# Computed formation energy, band gap and effective electron mass of crystals that contain nitrogen

What you see in the table are the formation energy, band gap and effective electron mass of 10 crystals that contain nitrogen, calculated with PBEsol using SIESTA 5.4.2. We didn't compute the mean atomic mass. It is set by the formula of each crystal.

```
crystal	structure	formation energy (eV/atom)	band gap (eV)	mean atomic mass (u)	electron mass (mₑ)
Sc4InN5	R-3m	-1.89	0.4	36	0.352
Sc3In2N5	I4/mmm	-1.35	0.4	43	0.281
ScInN2	P4/nmm	-1.14	0.5	47	0.300
AlIn2N3	Cm	-0.56	0.7	50	0.107
Sc2AlInN4	Pmma	-1.42	1.3	36	0.535
YAl4N5	Immm	-1.45	1.4	27	0.420
Sc2Al3GaN6	Cm	-1.54	1.5	27	0.424
PtN2	Pa-3	-0.06	1.6	74	0.685
ScInN2	Pna2_1	-1.07	2.1	47	0.499
Hf3Si3N8	R3	-1.47	2.7	52	0.949
```

If you scan the effective electron mass column, the top value belongs to Hf3Si3N8 with 0.949 mₑ and the bottom value to AlIn2N3 with 0.107 mₑ. In general, a larger effective electron mass comes with a larger band gap in this table, with some exceptions. Not every pair fits. For Sc4InN5 the effective electron mass is 0.352 mₑ and for AlIn2N3 it is 0.107 mₑ, so Sc4InN5 is ahead there. Its band gap, however, is smaller: 0.4 eV for Sc4InN5, 0.7 eV for AlIn2N3. Averaged over the 6 crystals that contain indium, the effective electron mass is 0.346 mₑ. Over the remaining crystals it is 0.619 mₑ.